Each row gives change in volume per atom and gap between filled and empty levels for one of 16 tellurium-doped crystals that contain oxygen. The values come from r2SCAN calculations in the unnamed plane-wave code.

<table>
<tr><th>crystal</th><th>crystal structure</th><th>defect</th><th>change in volume (%)</th><th>gap between filled and empty levels (eV)</th></tr>
<tr><td>In2Ge2O7</td><td>Fd-3m</td><td>Te-doped, cell of 44 atoms</td><td>6.601</td><td>0.356</td></tr>
<tr><td>ZnO</td><td>zinc blende</td><td>Te-doped, cell of 32 atoms</td><td>5.775</td><td>0.761</td></tr>
<tr><td>NiO</td><td>R-3m</td><td>Te-doped, cell of 28 atoms</td><td>5.638</td><td>0.000</td></tr>
<tr><td>GeO2</td><td>P3_121</td><td>Te-doped, cell of 27 atoms</td><td>5.295</td><td>3.631</td></tr>
<tr><td>MgO</td><td>rock salt</td><td>Te-doped, cell of 54 atoms</td><td>4.467</td><td>1.782</td></tr>
<tr><td>MgO2</td><td>Pa-3</td><td>Te-doped, cell of 48 atoms</td><td>3.479</td><td>0.065</td></tr>
<tr><td>KClO3</td><td>P2_1/m</td><td>Te-doped, cell of 40 atoms</td><td>2.494</td><td>1.032</td></tr>
<tr><td>SnO2</td><td>Pa-3</td><td>Te-doped, cell of 24 atoms</td><td>2.347</td><td>1.899</td></tr>
<tr><td>Na3ClO</td><td>Pm-3m</td><td>Te-doped, cell of 40 atoms</td><td>2.163</td><td>0.000</td></tr>
<tr><td>ThSeO</td><td>P4/nmm</td><td>Te-doped, cell of 24 atoms</td><td>2.030</td><td>1.133</td></tr>
<tr><td>Bi2SeO2</td><td>I4/mmm</td><td>Te-doped, cell of 25 atoms</td><td>2.002</td><td>0.689</td></tr>
<tr><td>SiO2</td><td>I-42d</td><td>Te-doped, cell of 24 atoms</td><td>1.973</td><td>4.505</td></tr>
<tr><td>K3NaSe2O8</td><td>P-3m1</td><td>Te-doped, cell of 42 atoms</td><td>1.742</td><td>4.080</td></tr>
<tr><td>In2O3</td><td>R-3c</td><td>Te-doped, cell of 40 atoms</td><td>1.694</td><td>0.000</td></tr>
<tr><td>Ta2O5</td><td>C2/c</td><td>Te-doped, cell of 28 atoms</td><td>0.897</td><td>0.000</td></tr>
<tr><td>HfO2</td><td>P4_2/nmc</td><td>Te-doped, cell of 48 atoms</td><td>0.788</td><td>3.807</td></tr>
</table>

Te-doped Bi2SeO2 and Te-doped SiO2 have nearly the same change in volume per atom, 2.002 % and 1.973 %. Their gaps between filled and empty levels differ clearly: 0.689 eV against 4.505 eV. Knowing the change in volume per atom of a crystal here says little about its gap between filled and empty levels.